The following table summarises calculated maximum atomic spin moment and gap between filled and empty levels for 11 point defects in crystals that contain vanadium, obtained with HSE06 in VASP. The crystal structures used here had been relaxed beforehand with r2SCAN.

| crystal | crystal structure | defect | max. spin moment of an atom (μB) | gap between filled and empty levels (eV) |
|---|---|---|---|---|
| LiV2O5 | Pnma | W-doped, cell of 32 atoms | 1.8 | 0.57 |
| BiVO4 | I4_1/amd | Si-doped, cell of 36 atoms | 0.9 | 2.55 |
| MgVO2 | C2/m | V vacancy, cell of 31 atoms | 2.6 | 0.00 |
| Sr3V2O8 | R-3m | 8.33% In | 0.5 | 1.27 |
| VSO5 | P4/n | O vacancy (1-fold site), cell of 27 atoms | 2.1 | 2.12 |
| ScVO4 | I4_1/a | 25% Pb | 0.3 | 0.04 |
| V2O5 | Pmmn | As-doped, cell of 28 atoms | 1.1 | 0.00 |
| LaVO4 | I4_1/amd | Ti-doped, cell of 36 atoms | 0.2 | 0.00 |
| ZrVF6 | Fm-3m | Zr-on-V antisite, cell of 32 atoms | 2.7 | 0.00 |
| TiVO3 | R3c | Mn-doped, cell of 40 atoms | 4.5 | 0.99 |
| Li6VCl8 | Fm-3m | Cl vacancy (5-fold site), cell of 29 atoms | 2.9 | 1.79 |

No clear relation between the gap between filled and empty levels and the maximum atomic spin moment is apparent in this table.